Table 1 lists the band gap and formation energy of 15 crystals of space group Pmm2 that contain oxygen, calculated at the PBEsol level with SIESTA 5.4.2. The mean atomic mass is not a calculated quantity but follows directly from the chemical formula.

| crystal | band gap (eV) | mean atomic mass (u) | formation energy (eV/atom) |
|---|---|---|---|
| Ba2LaTaO6 | 2.96 | 69.05 | -3.1652 |
| Hf3SnO8 | 2.67 | 65.18 | -3.1510 |
| Sr2ZrTiO6 | 2.52 | 41.03 | -3.3906 |
| HfSnPb2O6 | 2.24 | 80.76 | -2.0645 |
| Hf3GeO8 | 2.02 | 61.34 | -3.0939 |
| Zr4SO7 | 1.63 | 42.41 | -3.2655 |
| Zr4SeO7 | 1.15 | 46.32 | -3.2197 |
| Zr2GaAuO6 | 0.64 | 54.51 | -2.2408 |
| NbSnPb2O6 | 0.00 | 72.20 | -1.7832 |
| KVSeO | 0.00 | 46.25 | -1.3455 |
| LaCoSO2 | 0.00 | 52.38 | -1.9749 |
| VAuSeO | 0.00 | 85.72 | -0.6475 |
| KGaSeO | 0.00 | 50.95 | -1.2371 |
| RbGaSeO | 0.00 | 62.54 | -1.2046 |
| CsGaSeO | 0.00 | 74.40 | -1.1962 |

For Ba2LaTaO6 and Zr4SeO7, the formation energy is nearly identical (-3.1652 eV/atom, -3.2197 eV/atom), while the band gap differs clearly (2.96 eV, 1.15 eV). Crystals with a higher formation energy tend to have a smaller band gap. Exceptions do occur. Hf3SnO8 has a higher formation energy than Zr4SO7 (-3.1510 eV/atom against -3.2655 eV/atom), yet its band gap is larger (2.67 eV against 1.63 eV). Separating the 3 crystals that contain hafnium from the rest gives mean band gaps of 2.31 eV and 0.74 eV, respectively.

It is common for band gaps from PBEsol to come out smaller than measured ones.